### Maximum zone-centre phonon frequency without LO shift, volume per atom, minimum optical phonon frequency and density for a set of crystals that contain platinum

The table lists the maximum zone-centre phonon frequency without LO shift, volume per atom, minimum optical phonon frequency and density of 15 crystals that contain platinum, calculated with MACE-MPA-0 in MACE.

| crystal | max. phonon at Γ, no LO shift (cm⁻¹) | volume per atom (Å³) | min. optical phonon at Γ (cm⁻¹) | density (g/cm³) |
|---|---|---|---|---|
| Fe2NiPt (R3m) | 241 | 13.027 | 67 | 11.65 |
| VNiPt (Imm2) | 220 | 13.211 | 123 | 12.77 |
| Co2PtIrSi4 (Pm) | 400 | 13.327 | 87 | 9.62 |
| Co4PdPt5 (P4/m) | 212 | 14.220 | 18 | 15.39 |
| Co2PtRuSi8 (P4/mmm) | 353 | 14.231 | 68 | 6.21 |
| PtIrSi (Pm) | 410 | 14.413 | 34 | 15.95 |
| Co2Pd5Pt (Pm) | 224 | 14.495 | 76 | 12.10 |
| FePd6Pt (P4/mmm) | 210 | 15.061 | 95 | 12.26 |
| PtMo (P4/mmm) | 168 | 15.413 | 117 | 15.68 |
| TiCuPtMo9 (P4mm) | 201 | 15.549 | 37 | 10.41 |
| Ta3Pt3SiGe2 (P-6) | 401 | 15.917 | 45 | 15.09 |
| ScPt3 (Cu3Au type) | 213 | 16.251 | 110 | 16.10 |
| Al2CuPt2Ir (P-4m2) | 303 | 17.335 | -83 | 11.17 |
| PtSe (P4_2/mmc) | 238 | 22.238 | 79 | 10.23 |
| Y2Pt2SbP (R3m) | 218 | 22.443 | 35 | 8.89 |

At 22.443 Å³, the volume per atom of Y2Pt2SbP is the largest in the set. That of Fe2NiPt, 13.027 Å³, is the smallest. Within this set, the minimum optical phonon frequency does not follow the volume per atom in any clear way. Imaginary phonon frequencies appear in the table as negative values. Their presence means that the structure is not stable in this form.